The table lists surface energy and work function for 9 films with (110) faces, calculated with PBEsol in GPAW 26.7.0 with local orbitals.

```
crystal       crystal structure    film  surface energy (J/m²)  work function (eV)
GeBiTe2(110)               P2/m  12.3 Å                   0.17               4.016
ScInN2(110)              P4/mmm   6.8 Å                   1.14               4.070
Cu(110)                     fcc   3.8 Å                   2.21               4.083
CdSnSe2(110)             P4/mmm   8.7 Å                   0.39               4.262
MnZn(110)             CsCl type   4.2 Å                   1.90               4.517
CdAgSb(110)        half-Heusler   6.9 Å                   0.71               4.592
GeSe2(110)                 Pa-3   7.2 Å                   0.38               4.629
ZnO(110)              rock salt   7.5 Å                   1.91               5.027
AgSe(110)           zinc blende  12.4 Å                   0.36               5.872
```

- The largest work function in the table belongs to AgSe(110) (5.872 eV), the smallest to GeBiTe2(110) (4.016 eV).
- Sorting the entries by surface energy does not produce any clear trend in work function.
- Separating the 3 crystals that contain selenium from the others gives mean work functions of 4.921 eV and 4.384 eV, respectively.